You'll find 6 films that contain tin listed below together with their density of states near the Fermi level, net spin moment per atom and mean nearest-neighbour distance, each calculated with PBEsol using the unnamed code.

<table>
<tr><th>crystal</th><th>crystal structure</th><th>film</th><th>DOS within 0.2 eV of the Fermi level (states/eV per atom)</th><th>net moment per atom (μB)</th><th>mean nearest-neighbour distance (Å)</th></tr>
<tr><td>Fe3Sn(110)</td><td>Fm-3m</td><td>6.3 Å</td><td>0.964</td><td>1.8</td><td>2.52</td></tr>
<tr><td>Mn3Ni3Sn2(0001)</td><td>–</td><td>8 Å, Ni at the surface</td><td>0.809</td><td>1.2</td><td>2.52</td></tr>
<tr><td>Fe4Sn3Pb(10-11)</td><td>–</td><td>8 Å, Pb at the surface</td><td>0.939</td><td>1.1</td><td>2.55</td></tr>
<tr><td>FeSn(10-10)</td><td>P6/mmm</td><td>7.5 Å</td><td>0.935</td><td>1.0</td><td>2.59</td></tr>
<tr><td>ThCo2Sn2(100)</td><td>P4/nmm</td><td>6.6 Å</td><td>1.088</td><td>0.1</td><td>2.55</td></tr>
<tr><td>Ti3Sn(110)</td><td>Fm-3m</td><td>9.2 Å</td><td>1.199</td><td>0.1</td><td>2.74</td></tr>
</table>

In most cases a larger net spin moment per atom goes with a smaller mean nearest-neighbour distance, although there are exceptions. There are exceptions, such as FeSn(10-10) compared with ThCo2Sn2(100). The net spin moment per atom is larger for FeSn(10-10), at 1.0 μB rather than 0.1 μB, and yet the mean nearest-neighbour distance is larger, at 2.59 Å rather than 2.55 Å.